Here are 8 crystals that contain aluminium with their mean nearest-neighbour distance, density and formation energy. Every value was computed with MACE-MPA-0, and the runs were done in MACE 0.3.16.

```
crystal              mean nearest-neighbour distance (Å)  density (g/cm³)  formation energy (eV/atom)
CaAl2Ga2 (Imm2)                                   2.7018            3.814                     -0.3010
AlGaO3 (I4/mcm)                                   1.8973            4.990                     -2.1431
AlGa (R-3m)                                       2.8864            4.636                      0.0197
TiTaAl3Co6Ni (Pmm2)                               2.4820            8.078                     -0.3384
Al3In2N5 (R-3m)                                   2.1371            6.152                     -0.5350
La2ScAlO6 (I4/m)                                  2.0491            6.059                     -3.5477
HfAl2O5 (Cmcm)                                    1.8901            5.762                     -3.3202
Al4AsPS3 (P-6m2)                                  2.4500            2.914                     -0.3997
```

The largest mean nearest-neighbour distance belongs to AlGa and the smallest mean nearest-neighbour distance to HfAl2O5, with 2.8864 Å and 1.8901 Å respectively. As a rule, though not without exceptions, a crystal with a larger mean nearest-neighbour distance in this table also has a higher formation energy. An exception to this trend shows up with La2ScAlO6 and AlGaO3. Although La2ScAlO6 has the larger mean nearest-neighbour distance of the two (2.0491 Å against 1.8973 Å), its formation energy is lower, at -3.5477 eV/atom against -2.1431 eV/atom.